For 7 crystals that contain sulfur, we calculated the band gaps with PBEsol+D3(BJ), running SIESTA 5.4.2. Here is what came out. Before these calculations, we relaxed all structures with PBE. Unlike the other columns, the mean atomic mass comes straight from the formula rather than from the calculations.

```
crystal,structure,band gap (eV),mean atomic mass (u)
CsLiH4SO5,Cm,4.432,21.33
LaSO,Cmce,1.349,62.32
Na4SiGeS6,Cm,2.231,32.09
Na4SiGeS5O,Cm,2.082,30.75
In2SeS2,C2,0.000,74.55
InPS4,I-4,2.305,45.67
CsAgH4SO5,Cm,2.982,29.74
```

The band gap is largest for CsLiH4SO5 and smallest for In2SeS2, with values of 4.432 eV and 0.000 eV. Where the band gap is larger, the mean atomic mass is usually lower. The trend does not hold for InPS4 compared with Na4SiGeS5O. With 2.305 eV against 2.082 eV, InPS4 has the larger band gap, but its mean atomic mass of 45.67 u is higher than that of Na4SiGeS5O, which is 30.75 u. The mean band gap is 2.711 eV among the 4 crystals that contain oxygen and 1.512 eV among those that don't. Not every crystal in this list is known to be makeable, and calculations like these cannot tell us. Some exist only on paper.